This table brings together 9 crystals of space group P4/mmm and their mean nearest-neighbour distance, minimum optical phonon frequency and maximum zone-centre phonon frequency without LO shift. The numbers come from MACE-MPA-0 calculations run in MACE 0.3.16.

```
crystal     mean nearest-neighbour distance (Å)  min. optical phonon at Γ (cm⁻¹)  max. phonon at Γ, no LO shift (cm⁻¹)
TiTaRu2                                   2.681                               99                                 269.2
BaSrH4                                    2.603                               97                                 979.6
Sc3AuRu2                                  2.788                               71                                 289.4
ZnInPt6                                   2.791                               57                                 173.8
Cs2PdCl4                                  2.711                               41                                 310.8
La3ScTi2O9                                2.148                             -104                                 675.0
Ba2MnCrO6                                 2.114                             -194                                 541.7
La2HgSnO6                                 2.215                             -216                                 730.8
InP2BrO4                                  2.149                             -465                                 483.5
```

- Of all the crystals in the table, ZnInPt6 has the largest mean nearest-neighbour distance at 2.791 Å, while Ba2MnCrO6 has the smallest mean nearest-neighbour distance at 2.114 Å.
- As a rule of thumb, the maximum zone-centre phonon frequency without LO shift tends to be lower where the mean nearest-neighbour distance is larger. There are exceptions.
- BaSrH4 goes against this: its mean nearest-neighbour distance is larger than that of Ba2MnCrO6 (2.603 Å against 2.114 Å), yet its maximum zone-centre phonon frequency without LO shift is higher (979.6 cm⁻¹ against 541.7 cm⁻¹).

A quick reminder about the phonon frequencies listed here: a negative entry marks an imaginary frequency, and that tells us the structure is not stable in this form.